Calculated mean nearest-neighbour distance and maximum zone-centre phonon frequency without LO shift of crystals of space group P3m1

For 11 crystals of space group P3m1 I computed the mean nearest-neighbour distance and maximum zone-centre phonon frequency without LO shift with PET-OMat-S+D3(BJ). The calculations were carried out in UPET, and the table summarizes the results.

```
crystal      mean nearest-neighbour distance (Å)  max. phonon at Γ, no LO shift (cm⁻¹)
ZnCdNCl                                   2.1174                                   591
Ga4B2Sb3As3                               2.3866                                   551
WMoTeS3                                   2.4629                                   449
MgCdSeS                                   2.4939                                   339
Ga4Te3Se                                  2.5414                                   281
TiSn3SeS7                                 2.5493                                   365
CdHgSeS                                   2.5874                                   246
ZnCd2Te2Se                                2.6374                                   211
MgZnTe2                                   2.6768                                   270
BiSbS2                                    2.7809                                   263
MgCdTe2                                   2.7921                                   252
```

I observe a general tendency for the mean nearest-neighbour distance to be smaller in crystals whose maximum zone-centre phonon frequency without LO shift is higher, with some exceptions. I find a departure from this tendency in MgZnTe2 and CdHgSeS. The maximum zone-centre phonon frequency without LO shift is 270 cm⁻¹ for MgZnTe2 and 246 cm⁻¹ for CdHgSeS, so it is higher for MgZnTe2, yet the mean nearest-neighbour distance of MgZnTe2, 2.6768 Å, is larger than the 2.5874 Å of CdHgSeS. Of the crystals in the table, ZnCdNCl has the highest maximum zone-centre phonon frequency without LO shift, 591 cm⁻¹, and ZnCd2Te2Se has the lowest, 211 cm⁻¹.

Whether all of these crystals can be prepared is not addressed by calculations of this type, and several of them have so far been proposed only on paper.